**Calculated Young's modulus, volume per atom, maximum zone-centre phonon frequency without LO shift and bulk modulus of crystals of three elements**

For 13 crystals of three elements, the Young's modulus, volume per atom, maximum zone-centre phonon frequency without LO shift and bulk modulus were calculated with PET-OMat-S, using UPET 0.3.1. The results are given in the table below.

```
crystal   structure  Young's modulus (GPa)  volume per atom (Å³)  max. phonon at Γ, no LO shift (cm⁻¹)  bulk modulus (GPa)
YSc4N5         R-3m                 335.84                  12.2                                 617.4                 184
NiPdSi2        Pmm2                 143.09                  13.0                                 373.6                 160
Al2CuRu        Amm2                 198.64                  13.4                                 382.1                 152
Ni2RuSi6       Immm                 123.87                  13.9                                 373.7                 159
Mn2AlAu        Pmmm                 140.18                  14.8                                 285.0                 100
MnRh2Sn     Heusler                  94.87                  15.6                                 197.8                 167
Mo2SiGe3         Pm                 237.27                  15.6                                 369.3                 153
Cu2AgSn        Amm2                  61.28                  16.3                                 189.5                  93
LaGa5Pt      P4/mmm                 111.83                  20.3                                 197.3                  73
LaGdAu4       F-43m                  25.92                  22.3                                 164.9                  88
Li2IBr          R3m                  13.91                  29.4                                 332.2                  16
SrAlSn        P-6m2                  66.76                  29.9                                 323.3                  42
Na2SnPb    P6_3/mmc                  11.04                  31.1                                 163.3                  23
```

At the upper end of the volume per atom values is Na2SnPb, with 31.1 Å³. At the lower end is YSc4N5, with 12.2 Å³. In most cases, a larger volume per atom goes together with a lower bulk modulus. One exception: MnRh2Sn has a larger volume per atom than Al2CuRu (15.6 Å³ against 13.4 Å³), while the bulk modulus of MnRh2Sn is higher (167 GPa against 152 GPa). The 3 crystals that contain silicon have a mean volume per atom of 14.2 Å³. For the others, the mean is 20.5 Å³.